This table gives calculated values of the formation energy and volume per atom for 9 crystals that contain tantalum. All values come from WC calculations run in GPAW.

```
crystal             formation energy (eV/atom)  volume per atom (Å³)
HfTaGe2 (P4/mmm)                       -0.2859                18.509
Ta3Al (Pm-3n)                          -0.1068                17.201
TaAl5 (P6_322)                         -0.1651                16.069
TiTaAl2 (I4/mmm)                       -0.3348                16.042
TaCuAgPt (Pmmm)                         0.0152                15.623
Cs2TaNbO6 (P4/mmm)                     -2.4294                13.765
ZrTaC2 (P-6)                           -0.0522                13.160
TaNbC2 (P-6)                           -0.1240                11.961
HfTaC2 (P4/mmm)                        -0.8549                11.594
```

Of all crystals in the table, HfTaGe2 has the largest volume per atom (18.509 Å³), and HfTaC2 has the smallest volume per atom (11.594 Å³). The volume per atom does not follow the formation energy in any clear way here. Among the crystals in the table, 3 contain carbon. Their mean volume per atom is 12.238 Å³, compared with 16.201 Å³ for all others.